The minimum direct gap and entropy at 298 K of 13 crystals of space group P-43m were calculated with PBEsol in VASP, and the results are collected in the following table.

| crystal | minimum direct gap (eV) | entropy at 298 K (J/(K·mol of atoms)) |
|---|---|---|
| Cu4I3Cl | 0.90 | 43.7 |
| Cd4SeS3 | 0.84 | 38.0 |
| In4AsP3 | 0.31 | 34.0 |
| Be3CdTe4 | 1.81 | 31.9 |
| Al3InAs4 | 1.30 | 30.5 |
| Al4Sb3P | 0.87 | 30.4 |
| Ga4AsP3 | 1.15 | 27.9 |
| Zn3BeS4 | 2.77 | 25.7 |
| Be4Te3Se | 1.81 | 25.3 |
| Al4AsP3 | 1.15 | 22.8 |
| Al3GaP4 | 1.49 | 22.5 |
| Si7Ge | 0.27 | 21.0 |
| AlB3As4 | 0.78 | 19.6 |

Among these crystals, Cu4I3Cl has the highest entropy at 298 K (43.7 J/(K·mol of atoms)) and AlB3As4 the lowest entropy at 298 K (19.6 J/(K·mol of atoms)). Neither a rising nor a falling trend of the entropy at 298 K with the minimum direct gap can be identified in these data. Replacing one element successively by those below it in its group raises the entropy at 298 K at each step (Al4AsP3 22.8 J/(K·mol of atoms), Ga4AsP3 27.9 J/(K·mol of atoms), In4AsP3 34.0 J/(K·mol of atoms)).